11 crystals that contain selenium, each with its electronic permittivity, elastic constant C11 and elastic constant C13. The numbers come from my PBEsol calculations in VASP.

```
crystal              electronic relative permittivity  C11 (GPa)  C13 (GPa)
Y2Se2S (P-6m2)                                  6.448       92.0      13.02
NaPTeSe (R3m)                                  19.625       90.8      23.08
SrSe2 (I4/mcm)                                  7.621       73.5      25.00
ZnAlInSe4 (I-4)                                 7.497       57.1      27.51
Mg4TeSe3 (P3m1)                                 5.013       64.3      32.78
ZnAlGaSe4 (I-4)                                 7.232       61.6      33.32
LiAl3As2Se2 (P-4m2)                             6.993      107.7      36.74
Ba2CdSe2F2 (P-4m2)                              5.068       93.8      38.70
Be4Te3Se (P-4m2)                                7.261      128.5      43.25
ScBSe3 (R-3c)                                   9.584      122.4      45.64
Lu2SeO2 (P-3m1)                                 5.635      223.7      80.49
```

NaPTeSe has the highest electronic permittivity in the table, 19.625. Mg4TeSe3 has the lowest, 5.013. The electronic permittivity and the elastic constant C13 show no clear connection here. Averaged over the 3 crystals that contain tellurium, the electronic permittivity is 10.633. For the others it is 7.010.